The table below lists the density of states near the Fermi level and maximum atomic spin moment of 6 crystals that contain manganese, calculated with AM05 in Quantum ESPRESSO 7.5.

```
crystal   structure  DOS within 0.2 eV of the Fermi level (states/eV per atom)  max. spin moment of an atom (μB)
MnNi3    Cu3Au type                                                       1.26                              2.85
Mn4N          Pm-3m                                                       0.97                              2.44
Mn3InC        Pm-3m                                                       0.85                              1.25
MnPt3    Cu3Au type                                                       0.82                              3.66
NbMn2Al     Heusler                                                       0.78                              1.12
MnSi          P2_13                                                       0.75                              0.84
```

Sorting the table by maximum atomic spin moment shows the density of states near the Fermi level mostly increasing along with it. Compare MnPt3 and Mn4N. The maximum atomic spin moment of MnPt3 (3.66 μB) is larger than that of Mn4N (2.44 μB), but the density of states near the Fermi level of MnPt3 (0.82 states/eV per atom) is lower than that of Mn4N (0.97 states/eV per atom). At the two ends of the density of states near the Fermi level range stand MnNi3, at the top with 1.26 states/eV per atom, and MnSi, at the bottom with 0.75 states/eV per atom.